The density of states near the Fermi level and defect formation energy shown below were computed for 15 point defects in crystals that contain ruthenium using PBEsol in VASP.

| crystal | crystal structure | defect | DOS within 0.4 eV of the Fermi level (states/eV per atom) | defect formation energy (eV) |
|---|---|---|---|---|
| AlRu | P4/mmm | Ru-on-Al antisite, −2.4% biaxial strain in the (001) plane, cell of 32 atoms | 0.79 | 3.66 |
| TiRu | CsCl type | Ti-on-Ru antisite, cell of 32 atoms | 0.48 | 3.31 |
| YRu2Si2 | I4/mmm | Y-on-Ru antisite, cell of 25 atoms | 0.55 | 3.10 |
| NiPd2RuGe2 | P-4m2 | Ge vacancy, cell of 23 atoms | 0.71 | 2.95 |
| Al4CoNiRu2 | R-3m | Ni vacancy, cell of 31 atoms | 0.33 | 2.21 |
| ScRuB | P-62m | Ru vacancy, cell of 26 atoms | 0.59 | 2.03 |
| TaCo2Ru | P4/mmm | Ru-on-Ta antisite, cell of 32 atoms | 1.09 | 1.78 |
| Al3NiRu | I4mm | Al-on-Ni antisite, cell of 25 atoms | 0.22 | 1.57 |
| NbAl2Ru3 | Cmmm | B interstitial, cell of 25 atoms | 0.19 | 1.36 |
| CoRu2Sn | Heusler | Co-on-Sn antisite, cell of 32 atoms | 1.45 | 1.18 |
| ZrRuAs | P-62m | Ru vacancy, cell of 26 atoms | 0.52 | 1.05 |
| ZrRu | CsCl type | Zr-on-Ru antisite, cell of 32 atoms | 0.50 | 0.99 |
| RuMoN2 | P6_3/mmc | N vacancy, cell of 31 atoms | 0.67 | 0.15 |
| IrRu | P4/mmm | Ir-on-Ru antisite, cell of 32 atoms | 0.90 | -0.10 |
| ScRu | R-3m | Sc-on-Ru antisite, +2% biaxial strain in the (111) plane, cell of 32 atoms | 0.69 | -0.71 |

At one end of the range stands the Co-on-Sn antisite in CoRu2Sn, with a density of states near the Fermi level of 1.45 states/eV per atom, and at the other the B interstitial in NbAl2Ru3, with 0.19 states/eV per atom. There is no evident connection here between the defect formation energy and the density of states near the Fermi level. If we separate the 3 crystals that contain cobalt from the rest, their mean density of states near the Fermi level is 0.96 states/eV per atom, against 0.57 states/eV per atom for the others. The defects considered here are neutral, and their energies refer to atoms exchanged with the pure elements.